# Net spin moment per atom and density of crystals of space group C2/m that contain iron

This table holds the calculated net spin moment per atom and density of 11 crystals of space group C2/m that contain iron. The calculations were done in SIESTA 5.4.2 at the PBEsol level.

```json
[
  {"crystal": "Fe2PdPt", "net moment per atom (μB)": 1.6, "density (g/cm³)": 12.784},
  {"crystal": "Cd13Fe", "net moment per atom (μB)": 0.1, "density (g/cm³)": 9.353},
  {"crystal": "FeRuBi2O6", "net moment per atom (μB)": 0.5, "density (g/cm³)": 9.194},
  {"crystal": "FeCo2", "net moment per atom (μB)": 1.9, "density (g/cm³)": 8.951},
  {"crystal": "Fe2Co3", "net moment per atom (μB)": 2.0, "density (g/cm³)": 8.884},
  {"crystal": "Fe3Ni", "net moment per atom (μB)": 2.0, "density (g/cm³)": 8.529},
  {"crystal": "LiFePd2O4", "net moment per atom (μB)": 0.3, "density (g/cm³)": 6.964},
  {"crystal": "FeRuSb2O6", "net moment per atom (μB)": 0.4, "density (g/cm³)": 6.786},
  {"crystal": "TaFeO4", "net moment per atom (μB)": 0.8, "density (g/cm³)": 6.513},
  {"crystal": "MnGa2FeF10", "net moment per atom (μB)": 0.6, "density (g/cm³)": 4.051},
  {"crystal": "MnAl2FeF10", "net moment per atom (μB)": 0.6, "density (g/cm³)": 3.499}
]
```

Of all crystals here, MnAl2FeF10 comes out with the lowest density, 3.499 g/cm³. At the other end is Fe2PdPt, with 12.784 g/cm³. In this table, the net spin moment per atom and the density show no clear relation.